# Crystals that contain thallium: calculated density and mean nearest-neighbour distance

This table gives density and mean nearest-neighbour distance for 13 crystals that contain thallium. The values are not measured. They were calculated with LAK, using VASP. The column with the mean atomic mass was not calculated. It is obtained from the formula of each crystal.

```
crystal           structure  mean atomic mass (u)  density (g/cm³)  mean nearest-neighbour distance (Å)
TlHgBr3    cubic perovskite                   129             6.02                               3.0442
ScTlS2             P6_3/mmc                    78             5.33                               2.7899
Mg10GaTl                 C2                    43             3.25                               3.0700
ZnTlAsSe                R3m                   106             6.21                               2.5650
Ti3TlN                Pm-3m                    72             7.88                               2.2964
Sc3TlC                Pm-3m                    70             6.06                               2.4817
TlSbO3                  R-3                    75             6.66                               2.1181
Tl3BrCl2              P-6m2                   127             5.88                               3.2908
Sc3TlB                Pm-3m                    70             5.49                               2.5607
Ti6AlTlN2             Fm-3m                    55             6.14                               2.2722
TaTlO3                Fd-3m                    87             9.22                               2.1664
LiMg2Tl             Heusler                    65             5.09                               3.0196
TlHO2                  Pa-3                    59             9.00                               1.4892
```

Of all crystals in the table, Tl3BrCl2 has the largest mean nearest-neighbour distance and TlHO2 the smallest. In general, the density is lower where the mean nearest-neighbour distance is larger, although there are exceptions. Compare Tl3BrCl2 and LiMg2Tl. Tl3BrCl2 has the larger mean nearest-neighbour distance, 3.2908 Å against 3.0196 Å. Its density, however, is higher: 5.88 g/cm³ against 5.09 g/cm³. A further exception is TlHgBr3 compared with ScTlS2. The mean nearest-neighbour distance of TlHgBr3 is larger (3.0442 Å versus 2.7899 Å), while its density is higher (6.02 g/cm³ versus 5.33 g/cm³). TlHgBr3 and Mg10GaTl have nearly the same mean nearest-neighbour distance (3.0442 Å and 3.0700 Å), but clearly different densities (6.02 g/cm³ and 3.25 g/cm³).